# How crystals that contain nickel differ in shear modulus and minimum optical phonon frequency

None of the values below were measured. The shear modulus and minimum optical phonon frequency of these 14 crystals that contain nickel were calculated with MACE-MPA-0 in MACE.

<table>
<tr><th>crystal</th><th>structure</th><th>shear modulus (GPa)</th><th>min. optical phonon at Γ (cm⁻¹)</th></tr>
<tr><td>Mn3Co2NiSi6</td><td>Cmmm</td><td>77.08</td><td>-87.00</td></tr>
<tr><td>CaNi3C</td><td>Pm-3m</td><td>40.62</td><td>-82.67</td></tr>
<tr><td>NiAg9</td><td>P-6m2</td><td>29.50</td><td>20.68</td></tr>
<tr><td>CeNi4Pb</td><td>Cmmm</td><td>39.60</td><td>31.16</td></tr>
<tr><td>Al6Co2NiCuRh2</td><td>Pmm2</td><td>79.49</td><td>52.73</td></tr>
<tr><td>ZnCdNiO3</td><td>Imm2</td><td>21.82</td><td>56.86</td></tr>
<tr><td>LiZr2InNi</td><td>Cmmm</td><td>29.82</td><td>66.33</td></tr>
<tr><td>Al2NiAg</td><td>R3m</td><td>34.30</td><td>73.37</td></tr>
<tr><td>Al4Ni5Cu</td><td>P4/mmm</td><td>62.06</td><td>89.31</td></tr>
<tr><td>Ni4SiGe3</td><td>Cm</td><td>60.70</td><td>90.05</td></tr>
<tr><td>Fe4Ni</td><td>C2/m</td><td>75.93</td><td>112.23</td></tr>
<tr><td>MnNiF6</td><td>R-3</td><td>42.24</td><td>117.21</td></tr>
<tr><td>CoNi2Cu</td><td>Cmmm</td><td>93.21</td><td>117.41</td></tr>
<tr><td>CoNiSn2</td><td>P-3m1</td><td>40.42</td><td>138.66</td></tr>
</table>

Looking at minimum optical phonon frequency alone, CoNiSn2 leads with 138.66 cm⁻¹, and Mn3Co2NiSi6 trails with -87.00 cm⁻¹. In this table, shear modulus and minimum optical phonon frequency show no clear relation to each other. In shear modulus, Mn3Co2NiSi6 and Fe4Ni hardly differ (77.08 GPa and 75.93 GPa), yet the minimum optical phonon frequency of Mn3Co2NiSi6 is -87.00 cm⁻¹ while that of Fe4Ni is 112.23 cm⁻¹. In the table below, a negative phonon frequency is the usual shorthand for an imaginary one, and an imaginary frequency means the structure is not stable in this form.